We calculate the band gaps of 17 crystals with the zinc-blende structure. We use SCAN and run the calculations in VASP. The table below shows the results. Before these calculations we relax all structures with PBEsol. Mean atomic mass is a property of the formula. It is not an output of the calculations.

```
crystal	band gap (eV)	mean atomic mass (u)
CdSe	0.96	95.69
GaN	2.06	41.87
HgS	0.00	116.33
PdSe	0.00	92.70
AlSb	1.39	74.37
BeS	3.57	20.54
InAs	0.00	94.87
CdTe	1.02	120.00
GaP	1.81	50.35
ZnSe	1.85	72.18
SiC	1.71	20.05
CdS	1.53	72.23
BP	1.52	20.89
InN	0.00	64.41
PtSe	0.00	137.03
WN	0.00	98.92
SnC	0.95	65.36
```

As a rule, a higher mean atomic mass comes with a smaller band gap. The rule is a tendency, not a law. InN has a mean atomic mass of 64.41 u and a band gap of 0.00 eV. CdTe has a higher mean atomic mass, 120.00 u. Its band gap, 1.02 eV, is nonetheless larger. This pair goes against the trend. Another exception comes from ZnSe and BP. The mean atomic mass of ZnSe is 72.18 u, and that of BP is 20.89 u. So ZnSe has the higher mean atomic mass. Still, its band gap of 1.85 eV is larger than the 1.52 eV of BP. The series CdS 1.53 eV, CdSe 0.96 eV, CdTe 1.02 eV changes one element down a group. The band gap rises at some steps and falls at others.